Calculated density, volume per atom and density of states near the Fermi level of crystals that contain carbon

For 8 crystals that contain carbon I computed the density, volume per atom and density of states near the Fermi level with PBE+D3(BJ). The calculations were carried out in Quantum ESPRESSO, and the table summarizes the results. The mean atomic mass follows from the formula and does not depend on the calculations.

```
crystal,density (g/cm³),mean atomic mass (u),volume per atom (Å³),DOS within 0.2 eV of the Fermi level (states/eV per atom)
Li2C3 (C2/m),1.815,10,9.131,0.14
Si5Ge2C3 (I-4m2),3.892,32,13.727,0.21
As2TeC2 (P-3m1),6.243,60,16.037,0.23
SiC (WC type),3.767,20,8.837,0.29
Si5C3 (R3m),3.247,22,11.281,0.29
LaCI (C2/m),5.533,93,27.794,0.32
GeC (rock salt),6.865,42,10.236,0.42
Au4C3 (R-3m),13.630,118,14.339,0.43
```

- I observe a general tendency for the mean atomic mass to be higher in crystals whose density is higher, with some exceptions.
- This does not hold for GeC and LaCI. Although GeC has the higher density (6.865 g/cm³ against 5.533 g/cm³), its mean atomic mass (42 u) is lower than that of LaCI (93 u).
- Although its atoms are heavier, LaCI is the less dense of the two. The reason is that they take up more room, with a volume per atom of 27.794 Å³ against 10.236 Å³ for GeC.
- The calculated density is lowest for Li2C3, with 1.815 g/cm³, and highest for Au4C3, with 13.630 g/cm³.